Below are 9 point defects in crystals that contain hafnium with their distance to the site's neighbours and change in volume per atom, as calculated using UPET 0.3.1 with PET-OMAD-S.

```
crystal,crystal structure,defect,mean distance to neighbours (Å),change in volume (%)
Zr2Hf5N7,R-3m,20% Pb,3.08,12.36
HfV2,cubic Laves,12.5% W,2.96,-1.52
HfSnSe2S2,Cm,12.5% Cl,2.75,0.94
HfB2,P6/mmm,"Sc-doped, cell of 24 atoms",2.49,-0.04
Zr3HfCN3,P3m1,8.33% O,2.42,0.05
Zr2Hf3N5,R-3m,"O-doped, cell of 30 atoms",2.34,0.08
Zr2Hf5NbN8,Pm,6.25% O,2.33,0.08
HfTi3N4,C2/m,25% O,2.24,0.73
ZrHf2TiN4,P2/m,"W-doped, cell of 32 atoms",2.24,0.16
```

There is no evident trend linking change in volume per atom to distance to the site's neighbours in the data below. Change in volume per atom ranges from -1.52 % for HfV2 with 12.5% W up to 12.36 % for Zr2Hf5N7 with 20% Pb.